Calculated distance to the site's neighbours, change in volume per atom and maximum gap near the Fermi level of point defects in crystals that contain titanium

The distance to the site's neighbours, change in volume per atom and maximum gap near the Fermi level of 15 point defects in crystals that contain titanium are listed below. They were computed with VASP, using PBEsol.

| crystal | crystal structure | defect | mean distance to neighbours (Å) | change in volume (%) | max. gap near the Fermi level (eV) |
|---|---|---|---|---|---|
| TiSiO4 | F-43m | V-doped, cell of 24 atoms | 1.75 | 3.2 | 2.89 |
| TiSiN2O | Cc | Ge-doped, cell of 30 atoms | 1.81 | 1.4 | 2.51 |
| ZrHfTi2O8 | Imm2 | V-doped, cell of 36 atoms | 1.95 | −0.5 | 1.59 |
| KLaTi2O6 | P4/mmm | Sb-doped, cell of 40 atoms | 1.97 | 1.5 | 2.06 |
| HfTiO4 | I-4m2 | Nb-doped, cell of 30 atoms | 1.98 | −0.5 | 2.54 |
| BaSrTi2O6 | R3m | 8.33% N | 1.99 | 0.6 | 0.87 |
| ZrHfTiGeO8 | Pm | 12.5% N | 2.06 | 1.6 | 0.81 |
| MgTiB2O6 | R-3 | 25% Cu | 2.11 | −0.4 | 1.58 |
| MgTiO3 | C2/m | P-doped, cell of 30 atoms | 2.15 | 3.7 | 1.54 |
| Ba2TiSnO6 | P4mm | Bi-doped, cell of 40 atoms | 2.18 | 2.5 | 1.35 |
| TiSiC2 | P3m1 | 11.1% In | 2.19 | 2.5 | 0.47 |
| Zr2HfTiO8 | I-4 | La-doped, cell of 48 atoms | 2.34 | 2.4 | 3.40 |
| La2Ti2SiO9 | C2/m | Y-doped, cell of 28 atoms | 2.40 | −2.2 | 2.73 |
| PbTiO3 | P4mm | 16.7% Cl | 2.41 | 11.7 | 1.92 |
| Ba2ZrTiO6 | Fm-3m | Pb-doped, cell of 40 atoms | 2.87 | −0.4 | 2.39 |

Of all crystals in the table, La-doped Zr2HfTiO8 has the largest maximum gap near the Fermi level, at 3.40 eV. The smallest maximum gap near the Fermi level belongs to TiSiC2 with 11.1% In, at 0.47 eV. Knowing the maximum gap near the Fermi level of a crystal here says little about its change in volume per atom.